Calculations with PBE in CP2K gave the Fermi velocity and mean nearest-neighbour distance of 13 crystals of space group P4mm, which are collected in the table.

| crystal | mean Fermi velocity (×10⁵ m/s) | mean nearest-neighbour distance (Å) |
|---|---|---|
| AlCoCu2 | 4.02 | 2.462 |
| TiAlCu2 | 3.68 | 2.576 |
| Al2CuPt | 8.46 | 2.583 |
| PdPtGe2 | 8.91 | 2.568 |
| NiPtSi2 | 5.71 | 2.376 |
| NbAlCoRh | 4.14 | 2.554 |
| Al2NiCu | 6.73 | 2.486 |
| Ti2CuAu | 3.78 | 2.701 |
| ZnAlGe | 11.06 | 2.695 |
| Pd2SiGe | 7.35 | 2.531 |
| TaAlCoRh | 4.06 | 2.557 |
| Ti2CuPt | 3.35 | 2.644 |
| Ti2CuAg | 3.75 | 2.706 |

The largest mean nearest-neighbour distance in the table is that of Ti2CuAg, at 2.706 Å, and the smallest is that of NiPtSi2, at 2.376 Å. No clear connection between the Fermi velocity and the mean nearest-neighbour distance is apparent in these data.